Band gap and effective hole mass of crystals that contain oxygen

The table lists the band gap and effective hole mass of 8 crystals that contain oxygen, calculated with LDA in VASP 6.6.1. Before these calculations, the structures were relaxed with PBE.

| crystal | structure | band gap (eV) | hole mass (mₑ) |
|---|---|---|---|
| SnSiO4 | C222_1 | 2.805 | 3.9 |
| Sr2ZrPbO6 | C2/m | 1.950 | 2.2 |
| Li2TaNbO6 | R-3 | 2.702 | 1.8 |
| Sr3Ti2PbO9 | P4/mmm | 0.847 | 0.6 |
| SrAg4PbO4 | C2 | 1.741 | 1.4 |
| ZrSi2GeN4O2 | P1 | 3.093 | 2.9 |
| TiRuO3 | R3c | 0.361 | 0.7 |
| TiO2 | Pbcn | 2.487 | 1.5 |

Effective hole mass and band gap mostly change together, with larger effective hole masses going along with larger band gaps. Compare SnSiO4 and ZrSi2GeN4O2. With 3.9 mₑ, the effective hole mass of SnSiO4 is larger than the 2.9 mₑ of ZrSi2GeN4O2, yet its band gap, 2.805 eV, is smaller than 3.093 eV. Crystals that contain titanium, 3 in number, average 1.232 eV in band gap, compared with 2.458 eV for the rest.